Computed formation energy, lattice parameter a and net spin moment per atom of crystals of the Cu3Au type

Calculated formation energy, lattice parameter a and net spin moment per atom are given here for 12 crystals of the Cu3Au type. The method is r2SCAN, and the program is the unnamed code. The mean atomic mass is not a calculated result. It follows from the formula.

| crystal | formation energy (eV/atom) | a (Å) | net moment per atom (μB) | mean atomic mass (u) |
|---|---|---|---|---|
| NdGa3 | −0.506 | 4.3287 | 0.00 | 88.35 |
| EuSi3 | −0.041 | 4.1671 | 0.00 | 59.05 |
| TmMg3 | 0.048 | 4.6909 | 0.39 | 60.46 |
| TiCu3 | 0.116 | 3.7410 | 0.40 | 59.63 |
| VAu3 | 0.000 | 4.0900 | 0.89 | 160.46 |
| CoNi3 | 0.008 | 3.4926 | 1.03 | 58.75 |
| MnPt3 | −0.522 | 3.9093 | 1.16 | 160.04 |
| MnPd3 | −0.374 | 3.9021 | 1.24 | 93.55 |
| MnNi3 | −0.211 | 3.5488 | 1.39 | 57.75 |
| Co3Pt | −0.108 | 3.6534 | 1.58 | 92.97 |
| MnCo3 | −0.002 | 3.6077 | 2.26 | 57.93 |
| Fe3Pt | −0.155 | 3.7447 | 2.33 | 90.65 |

One element moves down its group in MnNi3 1.39 μB, MnPd3 1.24 μB, MnPt3 1.16 μB. The net spin moment per atom declines at every step. The lattice parameter a and the net spin moment per atom tend to move in opposite directions in this table. Compare Fe3Pt with CoNi3. The lattice parameter a of Fe3Pt is larger: 3.7447 Å against 3.4926 Å. The net spin moment per atom of Fe3Pt is larger: 2.33 μB against 1.03 μB. Split the table by whether the crystals contain platinum. The 3 that do have a mean net spin moment per atom of 1.69 μB. The others have a mean of 0.84 μB.